Change in volume per atom and distance to the site's neighbours across rubidium-doped crystals

This screening covered 7 rubidium-doped crystals. Their change in volume per atom and distance to the site's neighbours were computed with SevenNet-l3i5 in SevenNet and are collected in the table.

```
crystal    crystal structure                                                              defect  change in volume (%)  mean distance to neighbours (Å)
KSn2Cl5               I4/mcm                                          Rb-doped, cell of 32 atoms                   1.3                            3.550
BaRh2            cubic Laves                                          Rb-doped, cell of 24 atoms                   0.0                            3.376
BaCu2S2               I4/mmm                                          Rb-doped, cell of 25 atoms                   0.8                            3.341
Ba2TiPbO6              Fm-3m                                          Rb-doped, cell of 30 atoms                   0.2                            3.014
BaO                NiAs type                                          Rb-doped, cell of 36 atoms                   0.0                            2.953
BaTiO3                   R3m  Rb-doped, −1% biaxial strain in the (0001) plane, cell of 35 atoms                   0.1                            2.906
Li2O                    Pnma                                          Rb-doped, cell of 48 atoms                   8.5                            2.521
```

At the two ends of the distance to the site's neighbours range stand Rb-doped KSn2Cl5, at the top with 3.550 Å, and Rb-doped Li2O, at the bottom with 2.521 Å. We see no consistent pattern linking distance to the site's neighbours to change in volume per atom among these crystals. The 4 crystals that contain oxygen have a mean distance to the site's neighbours of 2.849 Å, compared with 3.422 Å for the rest.